**Results for crystals of space group Pmm2: volume per atom and density**

Below you will find volume per atom and density of 10 crystals of space group Pmm2. The numbers come from PET-MAD-S 1.6 calculations run in UPET. Unlike the other columns, mean atomic mass follows from the chemical formula alone.

```
crystal     mean atomic mass (u)  volume per atom (Å³)  density (g/cm³)
W3MoN4                     87.94                 10.11           14.441
ZrWC2                      74.77                 11.87           10.459
Ta2O5                      63.13                 12.40            8.451
Cu6SiSn                    66.01                 12.87            8.519
CrTe3O12                   39.17                 13.23            4.916
Ba2HfTiO6                  59.70                 13.82            7.174
Si7Ge                      33.65                 20.46            2.731
AlGa3Bi3P                 111.76                 28.81            6.442
Ba2TiSnSe6                 91.51                 29.72            5.112
CsLuTeSe                  128.61                 45.92            4.651
```

The volume per atom is largest for CsLuTeSe, at 45.92 Å³, and smallest for W3MoN4, at 10.11 Å³. In most cases a larger volume per atom goes along with a lower density. AlGa3Bi3P and CrTe3O12 are a case where it does not hold. AlGa3Bi3P has 28.81 Å³ for volume per atom and CrTe3O12 has 13.23 Å³, yet the density of AlGa3Bi3P is higher, at 6.442 g/cm³ against 4.916 g/cm³. Why is AlGa3Bi3P denser than CrTe3O12 despite its larger volume per atom? Its atoms weigh more on average, 111.76 u compared with 39.17 u, and that outweighs the extra volume.